Below are Fermi velocity and mean nearest-neighbour distance of 6 crystals of three elements. They come from r2SCAN calculations run in VASP.

```
crystal     structure  mean Fermi velocity (×10⁵ m/s)  mean nearest-neighbour distance (Å)
ScInPt2       Heusler                           8.011                                2.839
Li2AuGe         F-43m                          10.059                                2.673
Al2NiPt        P4/mmm                           7.937                                2.539
LiPtSi   half-Heusler                           8.712                                2.463
ScNbC2         P4/mmm                           5.066                                2.251
VMoC2          P4/mmm                           5.671                                2.129
```

The largest mean nearest-neighbour distance belongs to ScInPt2. The smallest belongs to VMoC2. As a tendency, a larger mean nearest-neighbour distance goes with a higher Fermi velocity. The tendency does not hold for ScInPt2 and Li2AuGe. ScInPt2 has a larger mean nearest-neighbour distance (2.839 Å vs. 2.673 Å). Its Fermi velocity is nonetheless lower (8.011 ×10⁵ m/s vs. 10.059 ×10⁵ m/s).